# Density, shear modulus and elastic constant C12 of crystals of three elements

Listed: density, shear modulus and elastic constant C12 of 16 crystals of three elements, computed with PET-OMat-S in UPET.

```json
[
  {"crystal": "Nb4C3N", "structure": "Pm-3m", "density (g/cm³)": 7.718, "shear modulus (GPa)": 149, "C12 (GPa)": 136.6},
  {"crystal": "Si4PbC5", "structure": "I-4", "density (g/cm³)": 5.362, "shear modulus (GPa)": 144, "C12 (GPa)": 85.0},
  {"crystal": "FeNi6Pt", "structure": "Fm-3m", "density (g/cm³)": 10.777, "shear modulus (GPa)": 93, "C12 (GPa)": 146.1},
  {"crystal": "Ti2PtMo", "structure": "Heusler", "density (g/cm³)": 10.329, "shear modulus (GPa)": 82, "C12 (GPa)": 119.4},
  {"crystal": "Co6NiAg", "structure": "P-6m2", "density (g/cm³)": 9.206, "shear modulus (GPa)": 73, "C12 (GPa)": 131.9},
  {"crystal": "CrNiP2", "structure": "P-3m1", "density (g/cm³)": 5.710, "shear modulus (GPa)": 71, "C12 (GPa)": 128.2},
  {"crystal": "Ga3Co2Ir", "structure": "P4/mmm", "density (g/cm³)": 11.249, "shear modulus (GPa)": 69, "C12 (GPa)": 156.2},
  {"crystal": "ZrTiAs2", "structure": "P-6m2", "density (g/cm³)": 6.306, "shear modulus (GPa)": 65, "C12 (GPa)": 71.5},
  {"crystal": "Ni3HgC", "structure": "Pm-3m", "density (g/cm³)": 11.116, "shear modulus (GPa)": 55, "C12 (GPa)": 136.0},
  {"crystal": "MnCd3O4", "structure": "Pm-3m", "density (g/cm³)": 7.184, "shear modulus (GPa)": 46, "C12 (GPa)": 99.8},
  {"crystal": "HfNbSi2", "structure": "R-3m", "density (g/cm³)": 7.515, "shear modulus (GPa)": 40, "C12 (GPa)": 87.8},
  {"crystal": "Zn3BeS4", "structure": "P-43m", "density (g/cm³)": 3.712, "shear modulus (GPa)": 39, "C12 (GPa)": 56.9},
  {"crystal": "AlIn2P3", "structure": "I-4m2", "density (g/cm³)": 3.969, "shear modulus (GPa)": 36, "C12 (GPa)": 27.2},
  {"crystal": "KPdF3", "structure": "cubic perovskite", "density (g/cm³)": 4.231, "shear modulus (GPa)": 22, "C12 (GPa)": 41.1},
  {"crystal": "LaGdAu4", "structure": "F-43m", "density (g/cm³)": 13.425, "shear modulus (GPa)": 9, "C12 (GPa)": 79.2},
  {"crystal": "Li2HgI4", "structure": "P-42m", "density (g/cm³)": 4.447, "shear modulus (GPa)": 5, "C12 (GPa)": 7.3}
]
```

The highest density is found for LaGdAu4 (13.425 g/cm³), the lowest for Zn3BeS4 (3.712 g/cm³). Where the density is higher, the elastic constant C12 is usually higher as well. Compare LaGdAu4 (density 13.425 g/cm³, elastic constant C12 79.2 GPa) with Nb4C3N (density 7.718 g/cm³, elastic constant C12 136.6 GPa). LaGdAu4 has the higher density, yet the lower elastic constant C12.